### Calculated effective electron mass and band gap for crystals that contain germanium

This page collects the calculated effective electron mass and band gap of 16 crystals that contain germanium, obtained with mBJ in VASP. Structures come from an earlier relaxation with HSE06.

| crystal | structure | electron mass (mₑ) | band gap (eV) |
|---|---|---|---|
| Ga2GeS | I-42d | 0.12 | 1.5 |
| Ga4SiGeS2 | I-4 | 0.15 | 1.9 |
| GeTe | R3m | 0.18 | 0.6 |
| GePbTe2 | Pm | 0.20 | 0.9 |
| GePb3Te4 | R3m | 0.21 | 1.1 |
| Ge3PbTe4 | R3m | 0.23 | 0.8 |
| SiGe5N8 | Pm | 0.33 | 3.8 |
| Mg3BeGe4P8 | C2 | 0.34 | 1.8 |
| CaGe2O5 | C2/c | 0.43 | 4.8 |
| MgBe3Ge4P8 | C2 | 0.58 | 1.7 |
| GeO2 | P4_12_12 | 0.61 | 6.3 |
| GeSnS4 | I-4 | 0.67 | 3.2 |
| GeSe2 | P4_12_12 | 0.68 | 1.8 |
| Li8GeSnO8 | Amm2 | 0.78 | 5.3 |
| GeSe2 | I-42d | 0.81 | 2.5 |
| GeCO4 | I-4 | 0.83 | 7.5 |

GeCO4 has the largest effective electron mass in the table, 0.83 mₑ, and Ga2GeS the smallest effective electron mass, 0.12 mₑ. Where the effective electron mass is larger, the band gap is usually larger too. GeSe2 (P4_12_12) and SiGe5N8 are an exception. With 0.68 mₑ against 0.33 mₑ, GeSe2 (P4_12_12) has the larger effective electron mass, yet its band gap of 1.8 eV is smaller than the 3.8 eV of SiGe5N8. The 4 crystals that contain tellurium have a mean effective electron mass of 0.21 mₑ, the others one of 0.53 mₑ.